Table of band gap and mean nearest-neighbour distance for films that contain indium

This entry collects band gap and mean nearest-neighbour distance for 15 films that contain indium. None of the values is measured: I calculated all of them in the unnamed plane-wave code with PBEsol.

```
crystal                crystal structure                     film  band gap (eV)  mean nearest-neighbour distance (Å)
In2Ir(110)                  antifluorite                   11.2 Å            0.0                                 2.70
AlGaIn3Sb5(11-20)                    R3m                    9.0 Å            0.7                                 2.73
InAu3BiSb(010)                    P2_1/m                    6.1 Å            0.0                                 2.72
InSe(010)                           Pnnm                   16.6 Å            0.0                                 2.69
Ga2In2BiP3(010)                       Cm                    6.1 Å            0.2                                 2.45
InAu3Sb2(110)                     I4/mmm                    8.4 Å            0.0                                 2.76
In8Ag3Au(111)                      Pm-3m                   11.4 Å            0.0                                 2.82
ScInTe2(10-10)                         –  11 Å, In at the surface            0.0                                 2.87
In2Bi2TeS3(100)                        –  12 Å, Te at the surface            0.0                                 2.65
Sc5Al5In10Sb4N16(010)                  –   8 Å, Sb at the surface            0.9                                 2.06
AlGaIn2As3P(010)                      Cm                    6.2 Å            0.4                                 2.45
In5Sb2P3(100)                       Imm2                    4.3 Å            1.5                                 2.55
In5Ag2(001)                         C2/m                    7.1 Å            0.0                                 2.92
In2CoNi(110)                      P4/mmm                    4.4 Å            0.0                                 2.63
In4AsP3(11-20)                      P3m1                    6.3 Å            1.2                                 2.54
```

Where one crystal has a larger band gap than another, its mean nearest-neighbour distance is usually smaller. Compare AlGaIn3Sb5(11-20) and In2CoNi(110). Although the band gap of AlGaIn3Sb5(11-20) (0.7 eV) is larger than that of In2CoNi(110) (0.0 eV), the mean nearest-neighbour distance of AlGaIn3Sb5(11-20) (2.73 Å) is larger than that of In2CoNi(110) (2.63 Å). I find the largest mean nearest-neighbour distance for In5Ag2(001) and the smallest for Sc5Al5In10Sb4N16(010), at 2.92 Å and 2.06 Å respectively.